# Point defects in crystals that contain strontium: distance to the site's neighbours and change in volume per atom

This table lists 10 point defects in crystals that contain strontium. For each one it gives the distance to the site's neighbours and change in volume per atom. All values were calculated with PET-OMat-S in UPET 0.3.1.

```
crystal    crystal structure                      defect  mean distance to neighbours (Å)  change in volume (%)
Sr4SnO6                 R-3c  In-doped, cell of 44 atoms                           2.2308                 0.157
Sr2ZnMoO6               I4/m   V-doped, cell of 40 atoms                           1.9125                −1.043
SrCuSb              P6_3/mmc                      25% Sc                           3.0115                −7.114
SrTiO3                  P4mm  Fe-doped, cell of 30 atoms                           1.9849                −0.974
SrSiO3      cubic perovskite  Sb-doped, cell of 40 atoms                           2.0505                 6.106
SrCuO2                P4/mmm                      25% Al                           1.8516                 0.586
BaSrTi2O6                R3m                    12.5% Bi                           2.2395                 5.183
SrHfO3                  Pnma                     4.17% P                           2.4383                 3.686
SrPt2            cubic Laves   Y-doped, cell of 24 atoms                           3.2574                −0.866
SrLiIn3P4              P-43m                    8.33% Cd                           2.6821                 0.072
```

The distance to the site's neighbours runs from 1.8516 Å for SrCuO2 with 25% Al up to 3.2574 Å for Y-doped SrPt2. What about the change in volume per atom and the distance to the site's neighbours? In this table I don't see a clear link between them. Now group them. Crystals that contain oxygen: 7 of them, mean distance to the site's neighbours 2.1012 Å. All the others: mean distance to the site's neighbours 2.9837 Å.